Here we look at 7 crystals that contain silver. Their mean nearest-neighbour distance and density, as listed below, are results of calculations with r2SCAN+rVV10, performed in the unnamed code. Only the mean atomic mass is not a calculated quantity here, as it follows from the formula.

| crystal | mean nearest-neighbour distance (Å) | density (g/cm³) | mean atomic mass (u) |
|---|---|---|---|
| Al3NiAg (P3m1) | 2.44 | 5.35 | 49.5 |
| AgPd (P4/mmm) | 2.80 | 11.32 | 107.1 |
| AgF2 (Pbca) | 2.08 | 5.95 | 48.6 |
| Al2NiAg (Heusler) | 2.61 | 6.67 | 55.1 |
| Zn2AlAgTe4 (I-42m) | 2.64 | 5.52 | 97.0 |
| In4Ag3Sb (Pm) | 2.80 | 8.05 | 113.1 |
| AgO2 (Cmcm) | 2.01 | 6.74 | 46.6 |

Compare Al2NiAg with Zn2AlAgTe4. With a mean nearest-neighbour distance of 2.61 Å and 2.64 Å respectively, they are very close in this respect, whereas the mean atomic mass is 55.1 u for Al2NiAg and 97.0 u for Zn2AlAgTe4. There is a general tendency for the mean atomic mass to be higher where the mean nearest-neighbour distance is larger.